For 13 point defects in crystals that contain indium, maximum gap near the Fermi level and maximum atomic spin moment were computed with CP2K at the LDA level and are collected below. Prior to these calculations, the geometries were relaxed using PBEsol.

```
crystal	crystal structure	defect	max. gap near the Fermi level (eV)	max. spin moment of an atom (μB)
KInTe2	I4/mcm	Ti-doped, cell of 32 atoms	0.871	0.863
InPS4	C2	5% As, +0.75% biaxial strain in the (100) plane	1.165	0.750
ScGaInN3	Imm2	Ga vacancy, −2.4% biaxial strain in the (001) plane, cell of 29 atoms	1.034	0.750
Sc2AlInO6	R3	Sc vacancy (site 1 of 2), cell of 39 atoms	3.296	0.532
AlGaIn2O6	R3	In vacancy (site 2 of 2), cell of 39 atoms	1.829	0.481
Al2GaInO6	Cm	Pb-doped, cell of 40 atoms	1.263	0.412
ScInN2	P2/m	In vacancy (site 1 of 2), cell of 23 atoms	1.452	0.282
GaInO3	R3	25% Zn	1.633	0.157
ScGaIn2O6	R3	Cd-doped, cell of 40 atoms	1.914	0.129
Sc2GaInO6	R3	Zn-doped, cell of 40 atoms	2.954	0.116
Ga2InN3	P3m1	Ga-on-N antisite (site 1 of 6), cell of 36 atoms	0.559	0.003
ScInCu2O4	P-3m1	Cu-on-In antisite, −1% biaxial strain in the (0001) plane, cell of 32 atoms	0.819	0.000
GaInP2	R3m	In-on-P antisite (next to 1 Ga and 3 In), cell of 28 atoms	0.456	0.000
```

No clear relation between maximum atomic spin moment and maximum gap near the Fermi level is apparent in this table. Maximum gaps near the Fermi level range from 0.456 eV for the In-on-P antisite in GaInP2 to 3.296 eV for the Sc vacancy in Sc2AlInO6.